Ruthenium vacancies compared by maximum shift of a host atom and outward shift of the neighbours

The table below lists the maximum shift of a host atom and outward shift of the neighbours of 10 ruthenium vacancies, all calculated with PET-OMat-S in UPET.

| crystal | crystal structure | defect | max. shift of a host atom (Å) | mean outward shift of neighbours (Å) |
|---|---|---|---|---|
| BaRuO3 | P6_3/mmc | Ru vacancy, cell of 39 atoms | 0.350 | 0.2 |
| Ru5Si3 | Pbam | Ru vacancy (next to 8 Ru and 6 Si), cell of 31 atoms | 0.151 | 0.0 |
| Pt2Ru | Immm | Ru vacancy, cell of 26 atoms | 0.077 | 0.0 |
| CuAgRu | I4mm | Ru vacancy, cell of 26 atoms | 0.178 | 0.0 |
| RuReB4 | P-6m2 | Ru vacancy, cell of 23 atoms | 0.060 | 0.0 |
| RuSi | P2_13 | Ru vacancy, cell of 31 atoms | 0.174 | -0.1 |
| NiRuGe4 | R-3m | Ru vacancy, cell of 23 atoms | 0.106 | -0.1 |
| LaRu2Si2 | I4/mmm | Ru vacancy, cell of 24 atoms | 0.107 | -0.1 |
| RuP2 | Pnnm | Ru vacancy, cell of 23 atoms | 0.232 | -0.1 |
| PdRuSi4 | R-3m | Ru vacancy, cell of 23 atoms | 1.407 | -0.2 |

Knowing the maximum shift of a host atom of a crystal here tells us little about its outward shift of the neighbours. The maximum shift of a host atom is largest for the Ru vacancy in PdRuSi4, at 1.407 Å, and smallest for the Ru vacancy in RuReB4, at 0.060 Å.